For 11 crystals of two elements, we calculated the net spin moments per atom with LAK, using VASP. The results are collected in the table that follows. The crystal structures used here had been relaxed beforehand with a different method, PBEsol. One column is different in kind: the mean atomic mass is simply worked out from the formula of each crystal.

```
crystal   structure  net moment per atom (μB)  mean atomic mass (u)
FeNi           Fmmm                     1.767                    57
MoO2         rutile                     0.667                    43
Al4Co15      P4/mmm                     1.290                    52
Co3Rh         P-6m2                     1.549                    70
CoAu3    Cu3Au type                     0.494                   162
ErP2         P6/mmm                     0.936                    76
Ni3Pd          Cmmm                     0.703                    71
MnBi      NiAs type                     1.846                   132
NiPt2      fluorite                     0.733                   150
GaFe2        P6/mmm                     0.000                    60
FeCo      CsCl type                     2.393                    57
```

The mean atomic mass does not appear to follow the net spin moment per atom in any clear way for this set of crystals. The largest net spin moment per atom belongs to FeCo (2.393 μB), while GaFe2 has the smallest (0.000 μB).